## The formation energy, mean nearest-neighbour distance and density of crystals that contain gallium from calculation

I calculated the formation energy, mean nearest-neighbour distance and density of 9 crystals that contain gallium with MS-B86bl, using VASP 6.6.1, and collect the results in the table below. The mean atomic mass is given for reference and comes from the chemical formula, not from any calculation.

```
crystal            formation energy (eV/atom)  mean nearest-neighbour distance (Å)  mean atomic mass (u)  density (g/cm³)
Ga2Cu2Se3S (C2)                       -0.4212                               2.3500                    67            5.212
GaP (NiAs type)                        0.0793                               2.5623                    50            4.976
GaP (wurtzite)                        -0.3979                               2.3720                    50            4.038
Ga2Cu2SeS3 (C2)                       -0.4592                               2.3196                    55            4.657
GaCuSe2 (I-42d)                       -0.4062                               2.4252                    73            5.440
GaCuS2 (I-42d)                        -0.4841                               2.3081                    49            4.326
GaP (zinc blende)                     -0.4059                               2.3706                    50            4.076
Ga4Bi3Sb (I4mm)                        0.0538                               2.9028                   128            8.225
GaCuSeS (Cc)                          -0.4396                               2.3324                    61            4.952
```

I observe a general tendency for the mean atomic mass to be higher in crystals whose density is higher, with some exceptions. I find a departure from this tendency in GaP (NiAs type) and Ga2Cu2SeS3. The density is 4.976 g/cm³ for GaP (NiAs type) and 4.657 g/cm³ for Ga2Cu2SeS3, so it is higher for GaP (NiAs type), yet the mean atomic mass of GaP (NiAs type), 50 u, is lower than the 55 u of Ga2Cu2SeS3. Despite its heavier atoms, Ga2Cu2SeS3 has the lower density, because its atoms take up more room than those of GaP (NiAs type) (19.7 Å³ against 16.8 Å³ per atom). A further exception is found for GaCuS2 and GaP (wurtzite): GaCuS2 has the higher density (4.326 g/cm³ against 4.038 g/cm³), yet its mean atomic mass of 49 u is lower than the 50 u of GaP (wurtzite). That GaP (wurtzite) is less dense than GaCuS2 even though its atoms are heavier is explained by the space they occupy, 20.7 Å³ per atom compared with 18.9 Å³ for GaCuS2. Of the crystals in the table, 3 contain phosphorus. Their density averages 4.363 g/cm³, against 5.469 g/cm³ for all others. I note that such calculations cannot tell whether each of these crystals can actually be made, and some exist only as hypothetical structures.